Here 10 point defects in crystals that contain hafnium are compared by their distance to the site's neighbours and change in volume per atom, each value calculated with PBE as implemented in GPAW 26.7.0.

| crystal | crystal structure | defect | mean distance to neighbours (Å) | change in volume (%) |
|---|---|---|---|---|
| Zr2Hf3C5 | R-3m | Sc-doped, cell of 30 atoms | 2.354 | 0.019 |
| ZrHfGa3Au | R3m | Sn-doped, cell of 24 atoms | 2.783 | 1.872 |
| ZrHfMo4 | F-43m | 25% Cr | 2.627 | −4.304 |
| HfTi3Si4 | Pm | 25% Ge | 2.663 | 2.025 |
| Hf2CO | R-3m | 25% N | 2.327 | −0.546 |
| HfSnO4 | Cmmm | W-doped, +1.6% biaxial strain in the (100) plane, cell of 24 atoms | 2.002 | 0.553 |
| HfB2 | P6/mmm | 25% Mg | 2.515 | −0.706 |
| HfTi2C3 | P-3m1 | 25% W | 2.196 | 0.006 |
| HfNbGa4 | Pmmm | Ta-doped, cell of 36 atoms | 2.972 | 0.060 |
| HfSiC2 | R3m | 14.3% In | 2.315 | 2.803 |

Comparing change in volume per atom with distance to the site's neighbours row by row, no consistent pattern appears. At the top of the range stands HfSiC2 with 14.3% In, with a change in volume per atom of 2.803 %. At the bottom stands ZrHfMo4 with 25% Cr, with −4.304 %.